### Calculated elastic constant C12, minimum optical phonon frequency and formation energy of crystals that contain oxygen

The table below lists the elastic constant C12, minimum optical phonon frequency and formation energy of 9 crystals that contain oxygen, as calculated with WC in SIESTA.

\begin{tabular}{lrrrr}
\hline
crystal & structure & C12 (GPa) & min. optical phonon at Γ (cm⁻¹) & formation energy (eV/atom) \\
\hline
ScGaO3 & R-3c & 161.3 & -116.39 & -2.717 \\
Ba2TiPbO6 & Fm-3m & 83.5 & -55.80 & -2.667 \\
SnO2 & rutile & 158.9 & 51.29 & -1.704 \\
In2O & Pn-3m & 45.6 & -87.38 & -0.365 \\
Sr2ZrPbO6 & P4/mmm & 116.2 & -180.68 & -2.559 \\
Sr2NbPbO6 & P4/mmm & 64.3 & -201.39 & -2.384 \\
Pb2SO & R-3m & 60.9 & 58.59 & -0.854 \\
BaSrHf2O6 & Fm-3m & 80.5 & -119.92 & -3.581 \\
HgSO4 & F-43m & 56.8 & -153.69 & -0.762 \\
\hline
\end{tabular}

Of the crystals listed, ScGaO3 has the highest elastic constant C12, 161.3 GPa, and In2O has the lowest elastic constant C12, 45.6 GPa. An inverse relation between formation energy and elastic constant C12 is observed: a higher formation energy mostly goes with a lower elastic constant C12. This does not hold for SnO2 compared with BaSrHf2O6. With a higher formation energy, -1.704 eV/atom versus -3.581 eV/atom, SnO2 nonetheless has a higher elastic constant C12, 158.9 GPa versus 80.5 GPa.

Imaginary phonon frequencies are listed in the table as negative numbers. Where such a value appears, the structure is not stable in the form given.